# Table: density, minimum optical phonon frequency, mean nearest-neighbour distance and maximum zone-centre phonon frequency without LO shift of crystals that contain vanadium

For 15 crystals that contain vanadium, the density, minimum optical phonon frequency, mean nearest-neighbour distance and maximum zone-centre phonon frequency without LO shift were calculated with MACE-MPA-0 in MACE. The results are given below.

```
crystal,structure,density (g/cm³),min. optical phonon at Γ (cm⁻¹),mean nearest-neighbour distance (Å),"max. phonon at Γ, no LO shift (cm⁻¹)"
Ti7V,P-6m2,4.762,-41,2.806,171.62
VPt2,Immm,16.614,85,2.709,215.84
V4InAuSe8,F-43m,6.009,37,2.550,255.12
Ti3VSi4Ge4,Imm2,5.590,94,2.653,270.00
VGe2Sn,Pmm2,5.618,-102,2.594,276.46
VSnS4,Imma,3.815,-61,2.425,309.06
V3Co2NiSi3,P3m1,5.590,85,2.329,324.61
NbV2Si6,C222,5.032,179,2.501,407.83
VWN2,P3m1,10.054,82,1.872,500.70
VBiO3,P4mm,7.778,-99,2.055,544.73
Li2VF6,P-31m,3.023,142,1.939,572.03
ZrV3N4,Pm-3m,6.401,-129,2.135,579.26
Ta2Nb2VC5,R3m,10.031,83,2.203,671.38
TiNbV2O8,Cmmm,4.617,-353,1.985,674.35
HfTiV2O8,C222,5.151,-312,1.947,761.64
```

Across the table, VPt2 is at the top end of the density range with 16.614 g/cm³, and Li2VF6 is at the bottom end with 3.023 g/cm³. The density and the maximum zone-centre phonon frequency without LO shift show no clear relation in this table. Negative entries in the phonon table denote imaginary frequencies. Their presence shows that the structure is not stable in this form.